# The maximum shift of a host atom and outward shift of the neighbours of phosphorus vacancies in crystals that contain phosphorus

Here I collect 17 phosphorus vacancies in crystals that contain phosphorus together with their maximum shift of a host atom and outward shift of the neighbours. All values come from my own SevenNet-l3i5 calculations in SevenNet.

```
crystal	crystal structure	defect	max. shift of a host atom (Å)	mean outward shift of neighbours (Å)
In2AsP	R3m	P vacancy, +3% biaxial strain in the (0001) plane, cell of 27 atoms	1.179	-0.3
In3As2P	P3m1	P vacancy, cell of 23 atoms	1.095	-0.4
Al2AsP	R3m	P vacancy, cell of 27 atoms	0.768	-0.3
Al6AsP5	P3m1	P vacancy (site 2 of 5), cell of 35 atoms	0.690	-0.3
Al2In2AsP3	Pmm2	P vacancy (site 2 of 2), cell of 31 atoms	0.521	-0.2
Al2SbP	P-4m2	P vacancy, cell of 31 atoms	0.447	-0.4
AlGa2In3P6	P3m1	P vacancy (site 5 of 6), cell of 35 atoms	0.398	-0.3
AlGa2P3	P3m1	P vacancy (next to 3 Al and 1 Ga), cell of 23 atoms	0.374	-0.1
GaInP2	R3m	P vacancy (next to 3 Ga and 1 In), cell of 27 atoms	0.366	0.1
NiMoP2	P-3m1	P vacancy, +0.8% biaxial strain in the (0001) plane, cell of 35 atoms	0.327	0.2
Al4AsP3	R3m	P vacancy (site 2 of 3), cell of 31 atoms	0.276	-0.1
GaAlP2	R3m	P vacancy (next to 3 Al and 1 Ga), cell of 27 atoms	0.260	-0.2
In3AsP2	P3m1	P vacancy (site 2 of 2), cell of 23 atoms	0.228	-0.1
MoPBr	–	P vacancy, sheet, cell of 35 atoms	0.102	0.1
Ca3Ag3AsP2	P-6	P vacancy (next to 6 Ag and 3 Ca), cell of 26 atoms	0.098	-0.1
MoP	WC type	P vacancy, cell of 35 atoms	0.049	0.0
NbP	WC type	P vacancy, cell of 35 atoms	0.033	0.0
```

If we sort the table by maximum shift of a host atom, the P vacancy in NbP comes at one end with 0.033 Å and the P vacancy in In2AsP at the other with 1.179 Å. On the whole, crystals with a larger outward shift of the neighbours have a smaller maximum shift of a host atom, though the rule is not strict. I would point to the P vacancy in GaInP2 and the P vacancy in Ca3Ag3AsP2 as a case that goes against this. Although the P vacancy in GaInP2 has the larger outward shift of the neighbours (0.1 Å, compared with −0.1 Å), its maximum shift of a host atom (0.366 Å) is larger than that of the P vacancy in Ca3Ag3AsP2 (0.098 Å).